Lattice parameter a and maximum zone-centre phonon frequency without LO shift computed for crystals with the cubic perovskite structure

For 6 crystals with the cubic perovskite structure we calculated the lattice parameter a and maximum zone-centre phonon frequency without LO shift with SevenNet-0+D3(BJ), using SevenNet, and the results are collected in the table below.

| crystal | a (Å) | max. phonon at Γ, no LO shift (cm⁻¹) |
|---|---|---|
| CsBaI3 | 6.595 | 126.02 |
| CsSrI3 | 6.366 | 131.79 |
| CsCdCl3 | 5.280 | 209.89 |
| KNbO3 | 4.036 | 469.91 |
| NaTaO3 | 3.964 | 575.63 |
| YAlO3 | 3.691 | 807.64 |

Of all the crystals listed, CsBaI3 has the largest lattice parameter a (6.595 Å) and YAlO3 the smallest (3.691 Å). Sorting the crystals by maximum zone-centre phonon frequency without LO shift gives exactly the reverse of their order by lattice parameter a, without a single exception. Averaged over the 3 crystals that contain oxygen, the lattice parameter a is 3.897 Å, whereas the remaining crystals average 6.080 Å.